The table lists 11 films that contain indium together with their minimum direct gap and electron affinity. All values were calculated with PBEsol in GPAW.

| crystal | crystal structure | film | minimum direct gap (eV) | electron affinity (eV) |
|---|---|---|---|---|
| InN(10-10) | wurtzite | 9.2 Å | 0.3 | 4.86 |
| In2CS(11-20) | P3m1 | 7.6 Å | 0.6 | 4.47 |
| Al2InSbAs2(100) | Imm2 | 10.5 Å | 0.9 | 4.42 |
| Al2In2BAs5(010) | Cm | 7.9 Å | 0.8 | 4.34 |
| Ga4InAs5(100) | I-4 | 18.2 Å | 0.9 | 4.14 |
| In3As2P(100) | I-4m2 | 8.5 Å | 0.9 | 4.05 |
| GaIn3As4(010) | Cm | 8.5 Å | 0.9 | 4.02 |
| GaInP2(11-20) | R3m | 8.0 Å | 1.7 | 3.99 |
| Ga2InSbAs2(100) | Imm2 | 8.4 Å | 1.0 | 3.93 |
| AlGaInSb3(010) | Imm2 | 4.4 Å | 0.9 | 3.84 |
| GaInSbP(11-20) | R3m | 4.2 Å | 1.7 | 3.58 |

Look at the column for the electron affinity. Its largest entry, 4.86 eV, is that of InN(10-10). Its smallest entry, 3.58 eV, is that of GaInSbP(11-20). Next we compare the electron affinity with the minimum direct gap. Crystals with a larger electron affinity mostly have a smaller minimum direct gap. GaInP2(11-20) and AlGaInSb3(010) run against this tendency. Although GaInP2(11-20) has the larger electron affinity (3.99 eV, compared with 3.84 eV for AlGaInSb3(010)), its minimum direct gap of 1.7 eV is larger than the 0.9 eV of AlGaInSb3(010). Consider only the 6 crystals that contain gallium. Their mean electron affinity comes to 3.92 eV. The remaining crystals give a mean of 4.43 eV.